The following table gives calculated values of lattice parameter c and density for 6 crystals of space group P2. All values were obtained with PBE+U in SIESTA.

```
crystal    c (Å)  density (g/cm³)
GaCuW2O8   4.997              7.7
InCuW2O8   5.058              7.6
AlCuW2O8   4.958              7.5
ScCuW2O8   5.029              7.0
Hf2TiSnO8  5.969              6.5
ZrHfTi2O8  5.822              5.1
```

The density ranges from 5.1 g/cm³ for ZrHfTi2O8 to 7.7 g/cm³ for GaCuW2O8. The density and the lattice parameter c move in opposite directions in most cases, though not in every pair of crystals. GaCuW2O8 departs from this tendency. Its density is higher than that of AlCuW2O8 (7.7 g/cm³ against 7.5 g/cm³), yet its lattice parameter c is larger (4.997 Å against 4.958 Å). The series AlCuW2O8 7.5 g/cm³, GaCuW2O8 7.7 g/cm³, InCuW2O8 7.6 g/cm³, in which one element descends its group, shows a density that changes direction along the way.

A calculation of this type says nothing about whether a given crystal can be made, and some of those listed here exist only on paper.